We calculated the density, Poisson's ratio and transverse speed of sound of 6 crystals of space group Immm that contain sulfur with PET-OMat-S, using UPET 0.3.1, and collect the results in the table below.

```
crystal	density (g/cm³)	Poisson's ratio	transverse speed of sound (km/s)
Sc2MnS3	3.809	0.33	3.2
ScMn2S3	4.022	0.27	3.3
Sn3Se2S	5.630	0.30	2.0
CdPb2S3	6.893	0.32	1.8
SnPb2Se2S	7.048	0.29	1.8
Pb5SeS4	7.461	0.28	1.8
```

Values of the density span the interval between 3.809 g/cm³, found for Sc2MnS3, and 7.461 g/cm³, found for Pb5SeS4. A higher transverse speed of sound is, for most of the crystals, accompanied by a lower density. For ScMn2S3 and Sc2MnS3 the trend is reversed: ScMn2S3 has the higher transverse speed of sound of the two (3.3 km/s against 3.2 km/s), while its density is higher (4.022 g/cm³ against 3.809 g/cm³).